Using VASP with PBE, we calculated the mean nearest-neighbour distance, band gap and electron affinity of 9 films with (001) faces that contain iodine. The table summarizes the values.

```
crystal,crystal structure,film,mean nearest-neighbour distance (Å),band gap (eV),electron affinity (eV)
Cs2KI3(001),–,"11 Å, Cs at the surface",3.598,3.824,1.153
Rb2KI3(001),–,"11 Å, Rb at the surface",3.594,3.909,1.574
KI(001),–,"11 Å, K at the surface",3.560,3.911,1.793
TlI(001),rock salt,14.2 Å,3.406,2.512,2.863
KNa2I3(001),–,"11 Å, Na at the surface",3.328,3.343,2.769
SrLaI4(001),C2/c,6.2 Å,3.244,0.370,2.586
Hg2As3I(001),C2/c,4.2 Å,2.605,1.251,3.791
Zn2As3I(001),C2/c,3.9 Å,2.574,1.081,3.854
KIO4(001),I4_1/a,13.0 Å,1.978,2.423,5.406
```

In most cases, a larger mean nearest-neighbour distance goes together with a smaller electron affinity. Compare TlI(001) and SrLaI4(001): the mean nearest-neighbour distance is larger for TlI(001) (3.406 Å as opposed to 3.244 Å), yet the electron affinity of TlI(001) is larger, at 2.863 eV against 2.586 eV. Of the crystals in the table, Cs2KI3(001) has the largest mean nearest-neighbour distance, at 3.598 Å, and KIO4(001) has the smallest, at 1.978 Å.